The table lists the calculated electron affinity and surface energy of 18 films with (11-20) faces, obtained at the LDA level with SIESTA 5.4.2.

```
crystal          crystal structure    film  electron affinity (eV)  surface energy (J/m²)
SrZrO2(11-20)                  R3m   5.5 Å                    1.96                  0.767
SrCdF4(11-20)                 R-3m   5.9 Å                    2.61                  0.797
NaAlSeS(11-20)                 R3m  12.6 Å                    3.01                  0.661
CaSiGe(11-20)                  R3m   9.7 Å                    3.10                  1.099
NaTiAsCl(11-20)                R3m   7.0 Å                    3.10                  0.447
ScInN2(11-20)                 P3m1   7.1 Å                    3.30                  1.748
MgZnSeS(11-20)                P3m1   8.1 Å                    3.48                  0.539
CaZn2Sb2(11-20)              P-3m1   6.6 Å                    3.56                  0.736
AlGaPN(11-20)                 P3m1   6.9 Å                    3.65                  0.701
Zn2SeS(11-20)                 P3m1   7.8 Å                    3.67                  0.556
VTlC2(11-20)                   R3m   7.0 Å                    3.98                 -0.088
ZnSiN2(11-20)                 P3m1   9.1 Å                    4.02                  1.571
Hg2AsI(11-20)                  R3m   8.9 Å                    4.18                  0.242
GeSnTeSe(11-20)                R3m   8.3 Å                    4.19                  0.460
GeTe(11-20)                    R3m  12.7 Å                    4.24                  0.436
BeGeAs2(11-20)                 R3m   3.8 Å                    4.58                  0.847
Si3C(11-20)                   P3m1   6.7 Å                    4.64                  0.967
GaInSbAs(11-20)                R3m   6.4 Å                    4.86                  0.556
```

The largest electron affinity belonged to GaInSbAs(11-20) (4.86 eV), the smallest to SrZrO2(11-20) (1.96 eV). No clear link between the surface energy and the electron affinity emerged from these values.